Calculated volume per atom, formation energy and density of crystals that contain niobium

This section records the volume per atom, formation energy and density calculated for 17 crystals that contain niobium. All values came from RPBE calculations carried out in SIESTA.

| crystal | structure | volume per atom (Å³) | formation energy (eV/atom) | density (g/cm³) |
|---|---|---|---|---|
| HfNbN2 | P4/mmm | 11.505 | −1.3586 | 10.8 |
| NbMo7 | C2/m | 16.321 | −0.0474 | 9.7 |
| Nb2WGe6 | C222 | 16.654 | −0.1145 | 8.9 |
| Nb7Co6 | R-3m | 14.613 | −0.1585 | 8.8 |
| Nb7Cu6 | R-3m | 15.591 | 0.0412 | 8.5 |
| NbVMo | I4mm | 16.093 | −0.0663 | 8.2 |
| TiNbMo2 | Imm2 | 16.801 | −0.1219 | 8.2 |
| NbN | NiAs type | 10.936 | −1.1602 | 8.1 |
| NbN | rock salt | 11.011 | −1.0036 | 8.1 |
| TiNbMo | I4mm | 17.230 | −0.0632 | 7.6 |
| Nb2VN3 | P-6m2 | 10.414 | −1.1445 | 7.4 |
| Ti2Nb2VN5 | I4mm | 10.193 | −1.3392 | 6.6 |
| Ba3Ti2NbO9 | Cmmm | 13.750 | −2.9896 | 6.0 |
| Ta2NbVO10 | Pm | 14.052 | −2.6334 | 5.6 |
| HfNbV2O8 | P2 | 12.813 | −2.5701 | 5.4 |
| Sr2TiNbO6 | P4/mmm | 13.109 | −3.0446 | 5.2 |
| Ti3NbSi8 | Pmm2 | 14.786 | −0.4890 | 4.3 |

The table showed a tendency for the volume per atom to be larger in crystals where the formation energy was higher. Compared with Ba3Ti2NbO9, Nb2VN3 had a higher formation energy, −1.1445 eV/atom against −2.9896 eV/atom, and yet a smaller volume per atom, 10.414 Å³ against 13.750 Å³, contrary to the tendency. No crystal in the table exceeded TiNbMo in volume per atom (17.230 Å³), and none fell below Ti2Nb2VN5 (10.193 Å³). It should be kept in mind that calculations of this kind did not establish that each crystal could be prepared, and some existed only in theory.